# Table of band gap, ionisation energy and electron affinity for films that contain zinc

This table holds band gap, ionisation energy and electron affinity for 8 films that contain zinc. The values come from optB88-vdW calculations run in CP2K. Structural relaxation was done beforehand, with PBEsol.

```
crystal          crystal structure    film  band gap (eV)  ionisation energy (eV)  electron affinity (eV)
MgZnS2(11-20)                  R3m   3.9 Å            3.1                     6.7                     3.6
Zn5SeS4(11-20)                 R3m   7.7 Å            2.4                     6.2                     3.8
MgZn3O4(010)                    Cm   8.1 Å            1.7                     6.2                     4.4
ZnCd4Se3S2(100)               Imm2   4.2 Å            2.2                     5.9                     3.8
Zn5TeSe2S2(100)               Imm2   6.0 Å            1.4                     5.4                     3.9
ZnCd2Te3(010)                 Imm2  13.5 Å            1.4                     5.2                     3.8
BaZn2P2(101)                I4/mmm  11.4 Å            0.5                     4.8                     4.4
Sr2ZnAsP(100)               Cmc2_1   6.3 Å            0.2                     3.8                     3.6
```

Of all entries, MgZnS2(11-20) has the largest band gap (3.1 eV) and Sr2ZnAsP(100) the smallest band gap (0.2 eV). There is a tendency for the ionisation energy to be higher in crystals whose band gap is larger. The tendency does not hold for ZnCd4Se3S2(100) and MgZn3O4(010). The band gap of ZnCd4Se3S2(100) is larger, at 2.2 eV against 1.7 eV, but its ionisation energy is lower: 5.9 eV against 6.2 eV. Of the crystals in the table, 4 contain sulfur. Their mean band gap is 2.3 eV, and that of the others is 0.9 eV.